## Screening of crystals of space group Imm2 by volume per atom, formation energy and density of states near the Fermi level

This table brings together the volume per atom, formation energy and density of states near the Fermi level of 16 crystals of space group Imm2. The numbers come from calculations with PBEsol in VASP.

```
crystal     volume per atom (Å³)  formation energy (eV/atom)  DOS within 0.2 eV of the Fermi level (states/eV per atom)
Ge2Sn3Pb                  31.538                        0.11                                                       0.13
BiSb3Te5Se                30.181                       −0.02                                                       0.59
Au2GeTe3                  29.836                        0.00                                                       0.25
Au2GeSe3                  24.777                       −0.02                                                       0.29
Si3Ge4Sn2C                21.229                        0.28                                                       0.12
AlIn2SbN2                 18.823                       −0.06                                                       0.27
RbLaCuO3                  15.216                       −1.89                                                       0.15
Hf2SiC                    14.263                       −0.37                                                       0.72
IrRu3                     13.495                       −0.05                                                       0.79
Si3GeC2                   13.034                        0.09                                                       0.13
Zn4SnO5                   12.973                       −1.35                                                       0.03
Al2NiCu                   12.694                       −0.32                                                       0.38
KLaRu2O6                  11.885                       −1.79                                                       0.58
HfTaSiO6                   9.617                       −2.64                                                       0.11
TaCrN2                     9.377                       −1.00                                                       0.55
B5As2N3                    8.562                       −0.30                                                       0.04
```

Crystals with a larger volume per atom mostly have a higher formation energy as well, though the trend is not strict. Compare RbLaCuO3 with B5As2N3: the volume per atom is larger for RbLaCuO3 (15.216 Å³ against 8.562 Å³), while the formation energy is lower (−1.89 eV/atom against −0.30 eV/atom).